### Formation energy and minimum direct gap of crystals of space group C222

Listed: 8 crystals of space group C222, with their formation energy and minimum direct gap from PBEsol calculations in ABINIT. The mean atomic mass follows directly from the formula and was not calculated.

<table>
<tr><th>crystal</th><th>formation energy (eV/atom)</th><th>minimum direct gap (eV)</th><th>mean atomic mass (u)</th></tr>
<tr><td>SnC2O6</td><td>-0.8639</td><td>2.370</td><td>26.53</td></tr>
<tr><td>Ti2SnO6</td><td>-2.4371</td><td>3.595</td><td>34.49</td></tr>
<tr><td>Ca2YTaF12</td><td>-3.7126</td><td>4.554</td><td>36.12</td></tr>
<tr><td>HfTi3O8</td><td>-3.2487</td><td>2.309</td><td>37.51</td></tr>
<tr><td>Ge2SnO6</td><td>-1.4604</td><td>2.553</td><td>40.00</td></tr>
<tr><td>Sr2YTaF12</td><td>-3.7500</td><td>4.602</td><td>42.07</td></tr>
<tr><td>Ba2YTaF12</td><td>-3.7410</td><td>4.791</td><td>48.28</td></tr>
<tr><td>YTaPb2F12</td><td>-3.1388</td><td>4.362</td><td>57.01</td></tr>
</table>

In most cases, the crystal with the higher formation energy has the smaller minimum direct gap. An exception: the formation energy of Ti2SnO6 is higher than that of HfTi3O8 (-2.4371 eV/atom against -3.2487 eV/atom), but its minimum direct gap is larger (3.595 eV against 2.309 eV).